Density and mean nearest-neighbour distance of crystals of space group R3m that contain nitrogen

With UPET, the density and mean nearest-neighbour distance were computed at the PET-OMat-S level for 20 crystals of space group R3m that contain nitrogen, which are collected in the following table. The mean atomic mass is not a calculated result but follows directly from the chemical formula.

| crystal | density (g/cm³) | mean nearest-neighbour distance (Å) | mean atomic mass (u) |
|---|---|---|---|
| LiCNO | 1.82 | 1.447 | 12.2 |
| CaPCN | 1.97 | 1.680 | 24.3 |
| GaB3SbN3 | 3.57 | 1.605 | 33.2 |
| ScGaN2 | 4.46 | 2.012 | 35.7 |
| LaCuNCl | 4.48 | 2.050 | 63.0 |
| In5P3N2 | 5.22 | 2.348 | 69.5 |
| Ga7Sb6N | 5.32 | 2.536 | 88.0 |
| Li2Cd2SbN | 5.43 | 2.375 | 62.4 |
| Zr2CN | 5.45 | 2.166 | 52.1 |
| Ga5B2N7 | 5.51 | 1.788 | 33.4 |
| ZrTiCN | 6.08 | 2.218 | 41.3 |
| AlIn4Sb2N3 | 6.24 | 2.365 | 77.2 |
| GeSn2N4 | 6.93 | 2.037 | 52.3 |
| NbMoCN | 8.17 | 2.159 | 53.7 |
| ZrHfGeN | 9.36 | 2.401 | 89.1 |
| Hf2Ti2NbN5 | 9.53 | 2.189 | 61.6 |
| Zr2Hf2N3 | 10.13 | 2.264 | 83.1 |
| Hf2Nb2N3 | 10.80 | 2.229 | 83.5 |
| ZrHf4CN4 | 12.13 | 2.265 | 87.3 |
| Hf3N2 | 13.37 | 2.250 | 112.7 |

In general, a higher mean atomic mass goes with a larger mean nearest-neighbour distance in this table, although the relation does not hold for every pair. An exception to this tendency is Hf2Nb2N3: its mean atomic mass is higher than that of Li2Cd2SbN (83.5 u against 62.4 u), yet its mean nearest-neighbour distance is smaller (2.229 Å against 2.375 Å).

Likewise, a higher mean atomic mass is obtained for LaCuNCl than for ZrTiCN (63.0 u against 41.3 u), while the mean nearest-neighbour distance of LaCuNCl, at 2.050 Å, is smaller than the 2.218 Å computed for ZrTiCN. The mean nearest-neighbour distance ranges from 1.447 Å for LiCNO to 2.536 Å for Ga7Sb6N.